# Values of band gap, density and mean nearest-neighbour distance for crystals that contain bromine

Calculated band gap, density and mean nearest-neighbour distance are given here for 9 crystals that contain bromine. The method is revTPSS, and the program is VASP 6.6.1. The column of mean atomic mass needs no calculation. The formula fixes it.

| crystal | band gap (eV) | density (g/cm³) | mean nearest-neighbour distance (Å) | mean atomic mass (u) |
|---|---|---|---|---|
| Mg2PBr (P-6m2) | 0.983 | 2.68 | 2.66 | 39.9 |
| NaBr (rock salt) | 4.473 | 3.18 | 3.00 | 51.4 |
| Ti2PBr (P-6m2) | 0.000 | 5.21 | 2.52 | 51.7 |
| Rb2K2Br2O (I4/mmm) | 1.263 | 2.93 | 2.92 | 60.7 |
| CaBr2 (fluorite) | 4.135 | 3.63 | 3.10 | 66.6 |
| CuBr (zinc blende) | 0.559 | 5.23 | 2.46 | 71.7 |
| Rb3SbBr6 (Fm-3m) | 3.013 | 3.22 | 3.14 | 85.8 |
| Cs2InAgBr6 (Fm-3m) | 0.343 | 4.74 | 2.96 | 96.8 |
| CsPbBr3 (cubic perovskite) | 1.833 | 4.56 | 3.22 | 116.0 |

Crystals with a larger band gap mostly have a larger mean nearest-neighbour distance as well. The rule has exceptions. The tendency fails for NaBr and CsPbBr3. The band gap is 4.473 eV for NaBr and 1.833 eV for CsPbBr3. The mean nearest-neighbour distance is 3.00 Å for NaBr and 3.22 Å for CsPbBr3, so that of NaBr is smaller.

The tendency also fails for Mg2PBr and Cs2InAgBr6. Mg2PBr has the larger band gap, with 0.983 eV compared with 0.343 eV. Its mean nearest-neighbour distance of 2.66 Å is nonetheless smaller than the value of 2.96 Å for Cs2InAgBr6. Of the crystals in the table, CsPbBr3 has the largest mean nearest-neighbour distance, at 3.22 Å. The smallest mean nearest-neighbour distance belongs to CuBr, at 2.46 Å.